We report the calculated surface energy and mean nearest-neighbour distance of 11 films with (11-20) faces. All values come from Tersoff runs in LAMMPS 22 Jul 2025.

| crystal | crystal structure | film | surface energy (J/m²) | mean nearest-neighbour distance (Å) |
|---|---|---|---|---|
| SiC(11-20) | P3m1 | 7.7 Å | 2.334 | 1.72 |
| Si2C(11-20) | P3m1 | 6.4 Å | 1.726 | 1.94 |
| Si5C3(11-20) | P3m1 | 4.8 Å | 1.638 | 1.86 |
| SiC2(11-20) | P-3m1 | 8.7 Å | 1.507 | 1.62 |
| Si3C(11-20) | R3m | 10.2 Å | 1.290 | 2.00 |
| Si9C(11-20) | R3m | 7.4 Å | 1.032 | 2.16 |
| GaAs(11-20) | wurtzite | 8.0 Å | 0.924 | 2.44 |
| Si7C(11-20) | R3m | 9.1 Å | 0.800 | 2.16 |
| Si4C(11-20) | R3m | 7.0 Å | 0.740 | 2.09 |
| SiC7(11-20) | P3m1 | 6.6 Å | 0.704 | 1.58 |
| ZnO(11-20) | wurtzite | 4.9 Å | 0.648 | 1.91 |

Across these crystals, the surface energy does not follow the mean nearest-neighbour distance in any evident way.